We calculated density and volume per atom for 11 crystals of space group P3m1 that contain carbon. The method was SevenNet-0, and the program was SevenNet. Unlike the other columns, the mean atomic mass follows from the formula and was not calculated.

| crystal | density (g/cm³) | mean atomic mass (u) | volume per atom (Å³) |
|---|---|---|---|
| Sn2PbC3 | 7.79 | 80.1 | 17.1 |
| Ge5PbC2 | 6.79 | 74.3 | 18.2 |
| HfSi2C3 | 6.17 | 45.1 | 12.1 |
| Ge2SnC3 | 6.07 | 50.0 | 13.7 |
| Si3PbC4 | 5.73 | 42.4 | 12.3 |
| HfSi5Ge2C4 | 4.98 | 42.7 | 14.2 |
| AlInCO | 4.79 | 42.5 | 14.7 |
| MoSi2C3 | 4.68 | 31.4 | 11.1 |
| Si4Ge3C | 3.82 | 42.8 | 18.6 |
| NbSi5C6 | 3.81 | 25.4 | 11.1 |
| Si3C5 | 3.30 | 18.0 | 9.1 |

On the whole, the mean atomic mass follows the volume per atom upward. AlInCO and HfSi2C3 go against the tendency. The volume per atom is larger for AlInCO, at 14.7 Å³ against 12.1 Å³. Its mean atomic mass is still lower, at 42.5 u against 45.1 u.